## Table of computed maximum atomic spin moment and lattice parameter a for crystals of space group Fm-3m that contain oxygen

This table gives calculated values of the maximum atomic spin moment and lattice parameter a for 16 crystals of space group Fm-3m that contain oxygen. The calculations used PBE+U and were carried out in VASP.

```
crystal    max. spin moment of an atom (μB)  a (Å)
NbFePb2O6                              4.31   8.09
Ba2MnReO6                              4.56   8.26
Ba2FeMoO6                              4.16   8.13
Sr2VWO6                                2.45   8.07
Ba2VPtO6                               0.39   8.09
Ba2GdSbO6                              6.83   8.57
Fe6HgO8                                3.62   9.62
Ba2NiSeO6                              1.80   8.03
Ni3AgO4                                1.65   9.37
Ba2NbFeO6                              4.29   8.19
Ba2MnSO6                               4.59   7.95
Mn6PbO8                                4.35   9.83
Sr2MnReO6                              4.53   8.11
Sr2LuVO6                               0.00   8.11
Ba2CoWO6                               2.75   8.21
Eu2NiMoO6                              6.71   7.95
```

Although the maximum atomic spin moment of Ba2NbFeO6 (4.29 μB) is close to that of Mn6PbO8 (4.35 μB), the two crystals differ markedly in lattice parameter a: 8.19 Å against 9.83 Å. No evident connection between the maximum atomic spin moment and the lattice parameter a can be discerned in these data.